**Calculated density, band gap and mean nearest-neighbour distance for crystals that contain oxygen**

For 11 crystals that contain oxygen, the density, band gap and mean nearest-neighbour distance were calculated with rSCAN using VASP, and the results are collected in the table below.

```
crystal    structure  density (g/cm³)  band gap (eV)  mean nearest-neighbour distance (Å)
ScAlO3           R3c              4.1          5.221                                 1.91
Y2AsPO8        I-4m2              4.6          5.125                                 1.73
ZrO2          rutile              5.3          4.088                                 2.10
AlSbO4        P3_221              3.9          3.423                                 1.77
MgZnO2          R-3m              5.3          3.389                                 2.10
SnPbBi2O6        R-3              8.6          1.987                                 2.17
CdSnO3           R-3              7.1          1.757                                 2.09
BaCa3Sb2O       I4mm              4.3          1.074                                 2.78
NbPbNO2       P4/mmm              8.6          0.226                                 2.19
Sr2TiNbO6     P4/mmm              5.4          0.000                                 2.13
LiInO         P4/mmm              5.7          0.000                                 2.15
```

As the band gap becomes larger, the mean nearest-neighbour distance mostly becomes smaller, with some exceptions. The trend does not hold everywhere. Compare BaCa3Sb2O and Sr2TiNbO6, with a band gap of 1.074 eV and 0.000 eV respectively. Although BaCa3Sb2O has the larger band gap, its mean nearest-neighbour distance of 2.78 Å is larger than the 2.13 Å found for Sr2TiNbO6.